### Results for point defects in crystals that contain mercury: distance to the site's neighbours and change in volume per atom

For 10 point defects in crystals that contain mercury, the distance to the site's neighbours and change in volume per atom come from calculations with PBEsol in VASP 6.6.1. The table collects them.

<table>
<tr><th>crystal</th><th>crystal structure</th><th>defect</th><th>mean distance to neighbours (Å)</th><th>change in volume (%)</th></tr>
<tr><td>Hg6Si2O7</td><td>C2/m</td><td>16.7% Cd</td><td>2.13</td><td>−1.6</td></tr>
<tr><td>HgPbO3</td><td>R-3c</td><td>16.7% N</td><td>2.24</td><td>1.2</td></tr>
<tr><td>ZnHgSe2</td><td>R3m</td><td>14.3% Ga, −1% biaxial strain in the (0001) plane</td><td>2.44</td><td>−0.3</td></tr>
<tr><td>Hg2TeS</td><td>P3m1</td><td>Ag-doped, cell of 36 atoms</td><td>2.63</td><td>−1.1</td></tr>
<tr><td>ZnCd2Hg2Te5</td><td>R3m</td><td>20% Sb</td><td>2.69</td><td>−1.0</td></tr>
<tr><td>MgCdHgTe3</td><td>P3m1</td><td>Li-doped, cell of 36 atoms</td><td>2.72</td><td>−1.1</td></tr>
<tr><td>MgHgTeSe</td><td>R3m</td><td>Sb-doped, cell of 32 atoms</td><td>2.73</td><td>−0.5</td></tr>
<tr><td>HgCdSe2</td><td>P-4m2</td><td>12.5% Bi</td><td>2.79</td><td>2.9</td></tr>
<tr><td>HgZnTe2</td><td>R3m</td><td>25% In</td><td>2.90</td><td>2.0</td></tr>
<tr><td>Zn2BeHg3S6</td><td>Cm</td><td>16.7% I</td><td>2.95</td><td>8.9</td></tr>
</table>

The distance to the site's neighbours and the change in volume per atom tend to rise together. A larger distance to the site's neighbours usually comes with a larger change in volume per atom. Li-doped MgCdHgTe3 and HgPbO3 with 16.7% N go against this. Li-doped MgCdHgTe3 has a larger distance to the site's neighbours (2.72 Å against 2.24 Å), yet its change in volume per atom is smaller (−1.1 % against 1.2 %).